Calculated distance to the site's neighbours, density of states near the Fermi level and change in volume per atom for antimony-doped crystals

We use the unnamed code to calculate, with HSE12s, the distance to the site's neighbours, density of states near the Fermi level and change in volume per atom of 9 antimony-doped crystals. The table collects the results.

```
crystal,crystal structure,defect,mean distance to neighbours (Å),DOS within 0.4 eV of the Fermi level (states/eV per atom),change in volume (%)
Y5Si3,P6_3/mcm,"Sb-doped, cell of 32 atoms",3.2677,0.5,0.91
Ag,P6_3/mmc,"Sb-doped, cell of 36 atoms",2.9846,0.3,0.76
Hf5Ge3,P6_3/mcm,"Sb-doped, cell of 32 atoms",2.9823,0.4,1.14
Sc2BiP,P6_3/mmc,"Sb-doped, cell of 32 atoms",2.9377,0.3,-0.35
Nb3Si,Pm-3n,"Sb-doped, cell of 32 atoms",2.9256,0.9,1.46
TaGe2,P6_222,"Sb-doped, cell of 27 atoms",2.8510,0.3,1.69
Mo3Ge,Pm-3n,"Sb-doped, cell of 32 atoms",2.7991,0.4,1.25
BaNb4O6,P4/mmm,"Sb-doped, cell of 33 atoms",2.1966,0.2,2.60
BaRuO3,R-3m,"Sb-doped, cell of 30 atoms",1.9716,0.3,2.79
```

The change in volume per atom is largest for Sb-doped BaRuO3 and smallest for Sb-doped Sc2BiP: 2.79 % against -0.35 %. Where the distance to the site's neighbours is larger, the change in volume per atom tends to be smaller. The tendency fails for Sb-doped Y5Si3 against Sb-doped Sc2BiP: the distance to the site's neighbours of Sb-doped Y5Si3 is larger (3.2677 Å versus 2.9377 Å), and still its change in volume per atom is larger (0.91 % versus -0.35 %). Compare Sb-doped Hf5Ge3 and Sb-doped Sc2BiP. Their distance to the site's neighbours nearly matches (2.9823 Å, 2.9377 Å), while the change in volume per atom clearly differs (1.14 %, -0.35 %).